### Crystals that contain zinc: volume per atom, formation energy and density

GPAW 26.7.0 calculations with PBE gave the volume per atom, formation energy and density of the 10 crystals that contain zinc in the table. The mean atomic mass is given by the formula rather than calculated.

```
crystal,volume per atom (Å³),formation energy (eV/atom),density (g/cm³),mean atomic mass (u)
Zn4CuRu (P6/mmm),13.77,-0.03,8.562,71.0
ZnHg2Te2S (P3m1),31.00,-0.24,6.729,125.6
ZnHg2Te3 (I-4m2),34.06,-0.28,6.902,141.6
ZnS (rock salt),16.54,-0.51,4.891,48.7
Zn3CdHg2Se6 (Cm),26.81,-0.51,6.108,98.6
ZnCr2Se4 (spinel),21.18,-0.60,5.434,69.3
ZnTl2ICl3 (P2_1),35.22,-1.04,4.764,101.1
ZnCdO2 (P4/mmm),12.00,-1.04,7.260,52.4
Zn2In2O5 (P6_3/mmc),13.38,-1.42,6.074,48.9
MgZnO2 (C2/m),9.88,-1.98,5.115,30.4
```

In this table, a larger volume per atom usually comes with a higher mean atomic mass. An exception: ZnS has a larger volume per atom than ZnCdO2 (16.54 Å³ against 12.00 Å³), yet its mean atomic mass is lower (48.7 u against 52.4 u). Crystals that contain oxygen (3 in the table) average 11.75 Å³ in volume per atom, while the others average 25.51 Å³. Compared with measurement, PBE volumes are usually a little too large and PBE densities a little too low.